**Values of surface energy, work function and density of states near the Fermi level for films that contain silver**

Below are 13 films that contain silver. Their surface energy, work function and density of states near the Fermi level come from calculations with PBEsol, run in VASP 6.6.1.

```
crystal         crystal structure    film  surface energy (J/m²)  work function (eV)  DOS within 0.2 eV of the Fermi level (states/eV per atom)
Ti2CuAg(110)                 P4mm   4.5 Å                   1.85                 4.3                                                        1.3
Zr2Ag(001)                 I4/mmm  17.9 Å                   2.43                 3.8                                                        1.1
GaCoAgAu(110)                P4mm   6.1 Å                   1.27                 4.7                                                        0.7
InAgTeS(11-20)                R3m   5.9 Å                   0.54                 4.8                                                        0.6
NiCu3Ag2(100)                C2/m  15.9 Å                   1.48                 4.4                                                        0.5
Al3Ag(010)                   R-3m   4.3 Å                   1.14                 4.4                                                        0.4
Al4Ag3(100)                  C2/m  17.2 Å                   1.17                 4.2                                                        0.4
Mg2AgSn2(001)            I4_1/amd  10.5 Å                   0.59                 4.0                                                        0.4
Cu2Ag(10-10)                P-3m1   4.7 Å                   1.43                 4.6                                                        0.4
MgAg3(100)                 I4/mmm   4.1 Å                   1.11                 4.2                                                        0.4
Al3Cu2Ag(110)                P2/m   9.5 Å                   0.87                 4.3                                                        0.3
Ag3Sb(100)                   Pmmn   9.6 Å                   0.65                 4.4                                                        0.2
AgSbTe2(11-20)               R-3m   8.6 Å                   0.43                 4.4                                                        0.2
```

For the surface energy, the two ends of the range are Zr2Ag(001) and AgSbTe2(11-20). Zr2Ag(001) sits at the top with 2.43 J/m², and AgSbTe2(11-20) sits at the bottom with 0.43 J/m². For most crystals here, the density of states near the Fermi level and the surface energy change in the same direction. A higher density of states near the Fermi level usually comes with a higher surface energy. The tendency does not hold everywhere. Take InAgTeS(11-20) and Al3Ag(010). The density of states near the Fermi level of InAgTeS(11-20) is 0.6 states/eV per atom and that of Al3Ag(010) is 0.4 states/eV per atom, so InAgTeS(11-20) has the higher density of states near the Fermi level. Even so, the surface energy of InAgTeS(11-20) is lower than that of Al3Ag(010), 0.54 J/m² compared with 1.14 J/m².